# Calculated formation energy and mean nearest-neighbour distance of crystals that contain magnesium

The values below are calculated with PET-OMAD-S in UPET 0.3.1 and cover the formation energy and mean nearest-neighbour distance of 15 crystals that contain magnesium. The calculations do not produce the mean atomic mass, which follows from the chemical formula.

```
crystal       structure  formation energy (eV/atom)  mean nearest-neighbour distance (Å)  mean atomic mass (u)
MgC2             I4/mmm                       0.477                                1.565                  16.1
MgSiN2              R3m                      −0.954                                1.787                  20.1
MgZnSe2             R3m                      −0.925                                2.472                  61.9
MgGeSbP             R3m                       0.086                                2.519                  62.4
MgZnCu6          P4/mmm                      −0.056                                2.554                  58.9
Mg3ZnS4            R-3m                      −1.253                                2.560                  33.3
Mg6SeS5           P-62m                      −1.427                                2.585                  32.1
Mg3AsP             Cmme                      −0.455                                2.603                  35.8
MgCd5Te3Se2S         Cm                      −0.548                                2.632                  96.6
MgCu2Te2          P-4m2                      −0.218                                2.662                  81.3
MgPbSe2          P6_3mc                      −0.716                                2.663                  97.4
Mg4AuAs3          P-6m2                      −0.250                                2.692                  64.9
Mg2CdHg2Te5      C222_1                      −0.450                                2.798                 120.0
CaMgTe2            P3m1                      −1.061                                2.847                  79.9
NaMgBi           P4/nmm                      −0.421                                3.053                  85.4
```

The data show a broad trend in which the mean nearest-neighbour distance is larger where the mean atomic mass is higher. MgZnSe2 departs from this trend: its mean atomic mass is higher than that of Mg6SeS5 (61.9 u against 32.1 u), yet its mean nearest-neighbour distance is smaller (2.472 Å against 2.585 Å). NaMgBi has the largest mean nearest-neighbour distance in the table (3.053 Å), and MgC2 has the smallest mean nearest-neighbour distance (1.565 Å).